We ran SevenNet-l3i5 in SevenNet 0.13.0 on 10 crystals that contain lithium. What came out is the density, Debye temperature and shear modulus you see in the table.

| crystal | density (g/cm³) | elastic Debye temperature (K) | shear modulus (GPa) |
|---|---|---|---|
| LiAu3O2 (R-3m) | 10.71 | 126.1 | 9.6 |
| LiMg2Au (R-3m) | 5.61 | 175.4 | 10.8 |
| LiInSe2 (P-4m2) | 4.29 | 201.5 | 14.2 |
| LiGaSe2 (Ima2) | 4.05 | 209.3 | 13.3 |
| Li2TaNbSe6 (R-3) | 5.76 | 245.6 | 24.8 |
| Sr2LiAuO4 (P4/mmm) | 6.36 | 355.7 | 43.6 |
| NaLiCu2O4 (P-1) | 4.19 | 409.5 | 31.3 |
| LiInSnO4 (Pmc2_1) | 5.73 | 428.9 | 51.9 |
| Li4AlGa3O8 (P1) | 3.69 | 530.7 | 46.9 |
| LiMgF3 (cubic perovskite) | 2.45 | 573.7 | 38.6 |

For the Debye temperature, the two ends are LiMgF3 at 573.7 K and LiAu3O2 at 126.1 K. Now compare the shear modulus with the Debye temperature. A higher shear modulus mostly comes with a higher Debye temperature. Here's an exception. The shear modulus of LiInSnO4, 51.9 GPa, is higher than the 38.6 GPa of LiMgF3. Even so, the Debye temperature of LiInSnO4 is lower: 428.9 K, where LiMgF3 has 573.7 K. Mean Debye temperature: 218.8 K for the 3 crystals that contain selenium, 371.4 K for the others. Keep this in mind: some of these crystals exist only on paper. Calculations of this kind do not show which ones can be made.